### Point defects in crystals that contain thorium: maximum shift of a host atom, defect formation energy and outward shift of the neighbours

This table gathers calculated maximum shift of a host atom, defect formation energy and outward shift of the neighbours for 10 point defects in crystals that contain thorium. The calculations were done in UPET with PET-OMat-S.

| crystal | crystal structure | defect | max. shift of a host atom (Å) | defect formation energy (eV) | mean outward shift of neighbours (Å) |
|---|---|---|---|---|---|
| Th2CeO6 | Immm | Th vacancy, cell of 35 atoms | 0.2 | 17.69 | 0.15 |
| ThAl2Au2 | P4/nmm | Th vacancy, cell of 29 atoms | 0.1 | 3.54 | 0.00 |
| Th2SiGe | Pmc2_1 | Th vacancy (next to 4 Ge and 3 Si), cell of 31 atoms | 0.1 | 2.93 | -0.02 |
| ThIr2Si2 | P4/nmm | Ir vacancy (4-fold site), cell of 29 atoms | 0.1 | 2.61 | -0.03 |
| ThRu3B2 | P6/mmm | Th vacancy, cell of 35 atoms | 0.5 | 2.58 | -0.04 |
| ThCr4Al8 | I4/mmm | Al vacancy (12-fold site), cell of 25 atoms | 0.1 | 2.37 | -0.02 |
| Th3Au4 | R-3 | Au vacancy (site 3 of 3), cell of 27 atoms | 0.4 | 1.86 | -0.05 |
| Th2Cu | I4/mcm | Cu-on-Th antisite, cell of 24 atoms | 0.3 | 1.26 | -0.06 |
| ThAl3 | P6_3/mmc | Al vacancy, cell of 23 atoms | 0.0 | 0.90 | -0.01 |
| ThNi2 | cubic Laves | Th vacancy, cell of 23 atoms | 0.7 | -1.46 | -0.09 |

As a rule of thumb for this table, the outward shift of the neighbours is smaller in crystals whose maximum shift of a host atom is larger. The Th vacancy in Th2CeO6 and the Th vacancy in Th2SiGe go against this. Although the Th vacancy in Th2CeO6 has the larger maximum shift of a host atom of the two, 0.2 Å against 0.1 Å, its outward shift of the neighbours is larger, 0.15 Å against -0.02 Å. Of the crystals in the table, the Th vacancy in Th2CeO6 has the largest outward shift of the neighbours, at 0.15 Å, and the Th vacancy in ThNi2 has the smallest outward shift of the neighbours, at -0.09 Å. We treat the defects as neutral and take their energies relative to the pure elements, with which the atoms are exchanged.